### Comparison of band gaps across crystals that contain oxygen

Calculations with PBEsol in GPAW gave the band gaps of the 18 crystals that contain oxygen shown below. The mean atomic mass is not a computed result. It follows from the chemical formula.

\begin{tabular}{lrrr}
\hline
crystal & structure & band gap (eV) & mean atomic mass (u) \\
\hline
ZrTi3O8 & Pm & 2.95 & 30.2 \\
ZrSiO4 & F-43m & 5.04 & 30.6 \\
ScGaO3 & C2/m & 3.39 & 32.5 \\
ZnFeO2 & P4/mmm & 0.00 & 38.3 \\
HfNbV2O8 & Pmmm & 0.00 & 41.8 \\
MoO2 & fluorite & 0.21 & 42.6 \\
Na2WSnO6 & R-3 & 2.86 & 44.5 \\
TiWO5 & I4mm & 0.68 & 44.5 \\
InCo2CuO4 & C2/m & 0.00 & 45.0 \\
Sr2HfTiO6 & Pmm2 & 2.45 & 49.8 \\
LuAlO3 & R3c & 5.09 & 50.0 \\
Lu2ScAlO6 & R-3 & 4.19 & 51.8 \\
LaYIn2O6 & P4/mmm & 1.60 & 55.3 \\
Lu2GaInO6 & P-6m2 & 1.92 & 63.0 \\
Ba2ZrHfAg4O8 & P-1 & 2.04 & 69.0 \\
CsKPbO3 & P2\_1/m & 1.42 & 71.2 \\
Tl3Cu5O4 & C2 & 0.79 & 82.9 \\
Cs2O & Pnnm & 0.99 & 93.9 \\
\hline
\end{tabular}

The data give no clear trend of mean atomic mass with band gap. For the 3 entries that contain lutetium, the mean band gap comes to 3.73 eV. For the rest it is 1.63 eV.